Using UPET and PET-MAD-S 1.6, we obtained the surface energy and mean nearest-neighbour distance of 21 films that contain germanium, listed in the table that follows.

| crystal | crystal structure | film | surface energy (J/m²) | mean nearest-neighbour distance (Å) |
|---|---|---|---|---|
| CoNiGe2(010) | Pmc2_1 | 11.9 Å | 2.1 | 2.3040 |
| Si3Ge2C(11-20) | P3m1 | 5.4 Å | 0.9 | 2.1265 |
| TaSiGe(0001) | P3_212 | 4.4 Å | 2.0 | 2.5632 |
| Ti2SiGe(100) | C2/m | 8.7 Å | 1.0 | 2.6212 |
| PtGe(100) | Pnma | 5.7 Å | 1.3 | 2.4616 |
| NiGe(100) | Pnma | 10.6 Å | 1.9 | 2.3413 |
| Y2AlGe2Sn(100) | C2/m | 10.4 Å | 1.2 | 2.7439 |
| Ge3N4(0001) | P6_3/m | 7.7 Å | 2.3 | 1.7889 |
| SiGeO4(001) | P2_1 | 7.0 Å | 1.7 | 1.6197 |
| Ni4SiGe(100) | Pmn2_1 | 7.5 Å | 1.9 | 2.3394 |
| MoGe2(001) | Pnma | 8.5 Å | 2.5 | 2.5729 |
| Si2Ge2SnC(010) | Cm | 7.4 Å | 0.9 | 2.0903 |
| Pt2SiGe(100) | Pmma | 9.8 Å | 0.6 | 2.4493 |
| MgGeN2(11-20) | R3m | 6.4 Å | 1.4 | 1.8389 |
| ScAgGe(10-10) | P-62m | 9.8 Å | 1.5 | 2.6902 |
| GeSe2(110) | I-42d | 10.7 Å | 0.5 | 2.3066 |
| ThGe2(001) | Cmcm | 9.9 Å | 1.0 | 2.7609 |
| Pd2Ge(10-10) | P-62m | 11.6 Å | 1.4 | 2.4918 |
| Si3GeC2(100) | I-4m2 | 8.1 Å | 1.5 | 1.9392 |
| MoGe(10-10) | P6/mmm | 6.2 Å | 2.2 | 2.5777 |
| PdPtSiGe(100) | Pmn2_1 | 5.4 Å | 1.4 | 2.4262 |

Knowing the mean nearest-neighbour distance of a crystal in this set says little about its surface energy. At the top end of the mean nearest-neighbour distance values sits ThGe2(001) with 2.7609 Å. At the bottom end is SiGeO4(001) with 1.6197 Å. Ti2SiGe(100) (2.6212 Å) and MoGe(10-10) (2.5777 Å) match closely in mean nearest-neighbour distance. Their surface energy, however, is 1.0 J/m² and 2.2 J/m², respectively.